## Computed band gap and electron affinity for a set of films with (11-20) faces

Listed below are the band gap and electron affinity of 7 films with (11-20) faces, as obtained from calculations at the r2SCAN level with the unnamed plane-wave code.

```
crystal            crystal structure   film  band gap (eV)  electron affinity (eV)
Ga2In2AsN3(11-20)                R3m  8.9 Å           0.20                    4.64
Zn3HgS4(11-20)                  P3m1  5.8 Å           2.48                    3.85
Mg2ZnCdO4(11-20)                P3m1  6.7 Å           2.04                    3.75
Ga4InP5(11-20)                   R3m  3.9 Å           2.18                    3.63
AlInSbAs(11-20)                 P3m1  4.3 Å           1.95                    3.61
In4AsP3(11-20)                   R3m  4.2 Å           2.03                    3.50
AmRbO2F2(11-20)                 R-3m  4.2 Å           0.87                    3.23
```

The electron affinity ranges from 3.23 eV for AmRbO2F2(11-20) to 4.64 eV for Ga2In2AsN3(11-20). Taken across the table, electron affinity and band gap vary without any evident pattern between them.